## Survey of change in volume per atom and distance to the site's neighbours across antimony-doped crystals that contain silicon

Calculations with PBE in VASP give the change in volume per atom and distance to the site's neighbours of 7 antimony-doped crystals that contain silicon. The table collects the results.

```
crystal  crystal structure                      defect  change in volume (%)  mean distance to neighbours (Å)
SiO2                P3_221  Sb-doped, cell of 27 atoms                  5.78                             1.99
Si4SnC5                R3m  Sb-doped, cell of 30 atoms                  3.35                             2.19
RhSi                 P2_13  Sb-doped, cell of 32 atoms                  2.36                             2.63
SiGe                 P-6m2  Sb-doped, cell of 36 atoms                  2.03                             2.64
TiSiC2                P3m1  Sb-doped, cell of 48 atoms                  1.77                             2.13
TaSiC2                P3m1  Sb-doped, cell of 32 atoms                  0.43                             2.11
Si7Sn                P-43m  Sb-doped, cell of 32 atoms                 -0.35                             2.59
```

The change in volume per atom reaches its maximum for Sb-doped SiO2 and its minimum for Sb-doped Si7Sn. The two values are 5.78 % and -0.35 %. Here the distance to the site's neighbours does not follow the change in volume per atom in any clear way.